This table covers 16 point defects in crystals that contain silicon. For each of them it gives the distance to the site's neighbours and change in volume per atom. The values come from PBEsol calculations run in VASP.

| crystal | crystal structure | defect | mean distance to neighbours (Å) | change in volume (%) |
|---|---|---|---|---|
| Si5SnN8 | Pm | B-doped, cell of 28 atoms | 1.66 | -3.086 |
| Si3GeC2 | Imm2 | 10% N | 1.95 | -0.585 |
| Si3C | P3m1 | 8.33% N | 2.02 | 0.054 |
| Si5GeSn2 | Cmm2 | Ga-doped, cell of 32 atoms | 2.50 | 0.321 |
| LaIrSi3 | I4mm | 3.7% Al | 2.61 | 0.423 |
| Si3Ge2C | P3m1 | P-doped, +2.25% biaxial strain in the (0001) plane, cell of 24 atoms | 2.25 | 0.451 |
| TiSi2 | Cmcm | 5% Ge | 2.77 | 0.634 |
| SiSn | R-3m | Al-doped, cell of 28 atoms | 2.59 | 0.733 |
| RuSi | CsCl type | Sb-doped, cell of 32 atoms | 2.60 | 2.369 |
| ZrTiPt2Si2 | Pmn2_1 | Sn-doped, cell of 24 atoms | 2.74 | 2.756 |
| WMoSi3Ge | P4mm | Sn-doped, cell of 24 atoms | 2.74 | 2.808 |
| PtSi | Pnma | 12.5% In | 2.74 | 3.266 |
| Si3C2 | R3m | 25% B | 1.61 | 3.511 |
| MgSiO3 | C2/c | Au-doped, cell of 40 atoms | 2.30 | 3.917 |
| Li2Si2O5 | Ccc2 | 25% Cd | 2.43 | 5.870 |
| SiGe2Sn3N8 | Pm | 12.5% S | 2.35 | 11.528 |

No clear tendency links the change in volume per atom to the distance to the site's neighbours here. No crystal in the table exceeds the distance to the site's neighbours of TiSi2 with 5% Ge, which is 2.77 Å. None falls below that of Si3C2 with 25% B, which is 1.61 Å.